Computed values for crystals that contain ruthenium: volume per atom, Poisson's ratio and elastic constant C11

For each of 12 crystals that contain ruthenium, the table gives the volume per atom, Poisson's ratio and elastic constant C11 as calculated with PET-OMat-S in UPET.

| crystal | structure | volume per atom (Å³) | Poisson's ratio | C11 (GPa) |
|---|---|---|---|---|
| Nb8Ru | I4/mmm | 17.751 | 0.406 | 276.79 |
| Ir2RuSi6 | I4/mmm | 15.594 | 0.382 | 252.47 |
| RuW | P4/mmm | 15.024 | 0.313 | 494.27 |
| LiGa2Ru | Heusler | 13.970 | 0.341 | 126.74 |
| NiAgRu2 | I4/mmm | 13.925 | 0.367 | 278.84 |
| Ru3MoSi4 | P-6m2 | 13.773 | 0.293 | 287.96 |
| Co2NiRu3 | P-3m1 | 12.435 | 0.413 | 362.76 |
| NiRu | P4/mmm | 12.334 | 0.307 | 356.22 |
| CoRu | P4/mmm | 12.165 | 0.253 | 410.69 |
| Co3RuSi3Ge | R3 | 11.885 | 0.293 | 316.49 |
| Co2NiRu | P-6m2 | 11.752 | 0.280 | 346.99 |
| RuWN | P4/nmm | 11.647 | 0.312 | 628.75 |

The volume per atom ranges from 11.647 Å³ for RuWN to 17.751 Å³ for Nb8Ru. There is a general tendency for a larger volume per atom to be accompanied by a higher Poisson's ratio.

One departure from the tendency involves RuW and Co2NiRu3. Although RuW has the larger volume per atom of the two, at 15.024 Å³ against 12.435 Å³, its Poisson's ratio of 0.313 is lower than the 0.413 of Co2NiRu3. Another exception is found for CoRu and RuWN. Of the two, CoRu has the larger volume per atom, at 12.165 Å³ against 11.647 Å³, but its Poisson's ratio (0.253) is lower than that of RuWN (0.312). The volume per atom of NiAgRu2, 13.925 Å³, is close to that of Ru3MoSi4, 13.773 Å³. Their Poisson's ratios, however, are 0.367 and 0.293. Of the crystals listed, 4 contain cobalt. Their mean volume per atom is 12.059 Å³, compared with 14.252 Å³ for the others.